We calculated the elastic constant C33, volume per atom and elastic constant C13 of 9 crystals of two elements with PBEsol in the unnamed plane-wave code. The table gives the values.

```
crystal,C33 (GPa),volume per atom (Å³),C13 (GPa)
YC2 (P6/mmm),381,9.7,167.98
FeNi (P4/mmm),341,10.8,164.33
HfO2 (I4/m),218,14.0,47.88
AlMo (R-3m),345,15.3,101.26
Zr3C2 (P-3m1),238,15.3,69.93
Ta2Al3 (P4/m),205,16.1,117.72
AlAu2 (I4/mmm),218,16.1,142.49
TiAl (NiAs type),232,16.3,76.13
Lu5Sn3 (P6_3/mcm),127,25.4,31.14
```

Lu5Sn3 gave the largest volume per atom of all the crystals listed (25.4 Å³), and YC2 gave the smallest volume per atom (9.7 Å³). The volume per atom and the elastic constant C33 mostly ran in opposite directions: crystals with a larger volume per atom generally showed a lower elastic constant C33. AlMo did not follow this tendency. Its volume per atom was larger than that of HfO2 (15.3 Å³ against 14.0 Å³), yet its elastic constant C33 was higher, at 345 GPa against 218 GPa.